The table below lists the surface energy and mean nearest-neighbour distance of 11 films with (001) faces. I calculated all values with EAM in LAMMPS.

| crystal | crystal structure | film | surface energy (J/m²) | mean nearest-neighbour distance (Å) |
|---|---|---|---|---|
| Zr2Ag(001) | I4/mmm | 6.1 Å | 2.0 | 2.909 |
| MgPb(001) | C2/m | 10.7 Å | 0.5 | 3.192 |
| Fe4Co(001) | I4/mmm | 21.1 Å | 1.7 | 2.464 |
| Al4Ni3(001) | C2/m | 13.5 Å | 1.6 | 2.393 |
| TiW2(001) | Fmmm | 20.0 Å | 2.8 | 2.740 |
| FeMo2(001) | Fmmm | 6.4 Å | 2.4 | 2.557 |
| W(001) | bcc | 7.9 Å | 2.7 | 2.695 |
| W2Mo(001) | Fmmm | 6.7 Å | 2.7 | 2.720 |
| Al5Cu(001) | P2/m | 20.0 Å | 0.9 | 2.650 |
| AgAu6(001) | C2/m | 6.4 Å | 1.3 | 2.719 |
| AuPd2(001) | Cmcm | 4.0 Å | 1.4 | 2.700 |

Here the surface energy and the mean nearest-neighbour distance appear to go their own ways.